**Computed electron affinity, ionisation energy and band gap of films with (110) faces**

The table lists the electron affinity, ionisation energy and band gap of 6 films with (110) faces, calculated with PW91 in VASP. The crystal structures had been relaxed with PBE before these calculations.

```
crystal       crystal structure              film  electron affinity (eV)  ionisation energy (eV)  band gap (eV)
NbBO4(110)             I4_1/amd             8.9 Å                    5.32                   7.936           2.61
CdS(110)            zinc blende             8.4 Å                    4.39                   6.060           1.67
GeSn(110)           zinc blende  11.0 Å, H-capped                    4.24                   4.538           0.30
ZrO2(110)              I4_1/amd             5.7 Å                    2.87                   6.764           3.89
GaAgSe2(110)              I-42d             8.6 Å                    4.44                   5.734           1.29
MgCdO2(110)              P4/mmm             4.6 Å                    3.87                   4.362           0.49
```

The band gap ranged from 0.30 eV for GeSn(110) to 3.89 eV for ZrO2(110). The ionisation energy tended to rise with the band gap. One deviation concerned ZrO2(110) and NbBO4(110). Although ZrO2(110) had the larger band gap, with 3.89 eV against 2.61 eV, its ionisation energy (6.764 eV) was lower than that of NbBO4(110) (7.936 eV).